For 11 crystals that contain potassium, the maximum atomic spin moment, volume per atom and formation energy were calculated with PBE+U using VASP, and the table gives the results. Of the quantities shown, the mean atomic mass is the one set by the formula alone.

```
crystal     structure  max. spin moment of an atom (μB)  volume per atom (Å³)  mean atomic mass (u)  formation energy (eV/atom)
Cs2K2Mn3O6       C2/m                               3.7                 22.16                    47                       -1.79
K2NaGdCl6       Fm-3m                               6.8                 31.39                    47                       -2.44
KLaVO4           Pbcm                               1.0                 14.43                    42                       -2.96
K4Fe3NiF12      Im-3m                               3.8                 14.38                    31                       -2.77
K3Na3MnO4      P6_3mc                               4.5                 16.84                    28                       -1.46
RbKFeF5          C2/m                               4.4                 16.82                    34                       -2.92
CsKNi2F8       P4/nmm                               2.3                 15.84                    37                       -2.34
KBe3CoF9        P-6c2                               2.8                 13.50                    21                       -3.27
K3Co2O4          Cmcm                               1.7                 16.85                    33                       -1.49
K2V2NiO7           P2                               1.8                 17.52                    29                       -2.23
KGdW2O8          C2/c                               6.8                 14.17                    58                       -2.68
```

K3Na3MnO4 has the highest formation energy, -1.46 eV/atom, while KBe3CoF9 has the lowest, -3.27 eV/atom. Where the volume per atom is larger, the formation energy is usually higher too. The tendency fails for K2NaGdCl6 and K3Na3MnO4. Although K2NaGdCl6 has the larger volume per atom, 31.39 Å³ against 16.84 Å³, its formation energy of -2.44 eV/atom is lower than the -1.46 eV/atom of K3Na3MnO4. KLaVO4 is a further exception. Its volume per atom is larger than that of KGdW2O8 (14.43 Å³ against 14.17 Å³), yet its formation energy is lower than that of KGdW2O8 (-2.96 eV/atom against -2.68 eV/atom).